### Maximum atomic spin moment and gap between filled and empty levels of point defects in crystals that contain oxygen

This table reports calculated maximum atomic spin moment and gap between filled and empty levels for 13 point defects in crystals that contain oxygen. The calculations used r2SCAN+D3(BJ) in the unnamed code. Before these calculations, all structures were relaxed with r2SCAN.

```
crystal    crystal structure                                       defect  max. spin moment of an atom (μB)  gap between filled and empty levels (eV)
LiNbO3                   R3c                   Cl-doped, cell of 40 atoms                               0.2                                       0.1
YScSiO5                   C2                    F-doped, cell of 32 atoms                               0.3                                       0.4
VS2O8                     R3                    F-doped, cell of 33 atoms                               1.4                                       0.2
NaTi2BiO6                 R3                 Bi vacancy, cell of 39 atoms                               0.2                                       0.4
Hf3SiO8                 Immm                   Nb-doped, cell of 48 atoms                               0.5                                       0.5
Ge2SnO6                 C2/c                    V-doped, cell of 36 atoms                               0.8                                       0.9
TaNbAl2O8               Pnc2          Al-on-Nb antisite, cell of 48 atoms                               0.6                                       0.2
Nb2Cu3O8                 P-1                    W-doped, cell of 26 atoms                               0.7                                       0.0
Ta2O5                   Cmmm                   As-doped, cell of 28 atoms                               0.4                                       0.8
Ba2LaRuO6                P-1                   Cl-doped, cell of 40 atoms                               1.7                                       0.0
Y2Si2O7               P2_1/m                   Zr-doped, cell of 44 atoms                               0.4                                       1.0
Cs3NbO8                I-42m  Cs vacancy (12-fold site), cell of 47 atoms                               0.1                                       0.0
Li2GeO3               Cmc2_1                    F-doped, cell of 36 atoms                               0.1                                       1.1
```

In this set, gap between filled and empty levels and maximum atomic spin moment do not appear to be related in any clear way. The mean gap between filled and empty levels is 0.1 eV among the 4 crystals that contain niobium and 0.6 eV among the remainder.